Calculated minimum direct gaps of crystals of space group Pmn2_1

The minimum direct gaps of the 9 crystals of space group Pmn2_1 in the following table are calculated values, obtained with G0W0@PBE as implemented in VASP 6.6.1. The geometries were taken from an earlier relaxation with PBEsol. Unlike the other columns, the mean atomic mass is derived from the formula rather than calculated.

```
crystal   mean atomic mass (u)  minimum direct gap (eV)
AlHO2                       15                    8.877
GaHO2                       26                    5.457
GaAlN2                      31                    4.370
SnSiO4                      35                    3.991
Al2SeS                      41                    2.807
GeSnO4                      43                    2.628
LiBiTeSe                   106                    1.395
FePI                        71                    0.832
FeAsCl                      55                    0.523
```

The minimum direct gap ranges from 0.523 eV for FeAsCl up to 8.877 eV for AlHO2. In general, a higher mean atomic mass goes along with a smaller minimum direct gap in this set. This is not without exceptions. LiBiTeSe, whose mean atomic mass of 106 u is higher than that of FeAsCl (55 u), has a minimum direct gap of 1.395 eV, which is larger than the 0.523 eV of FeAsCl.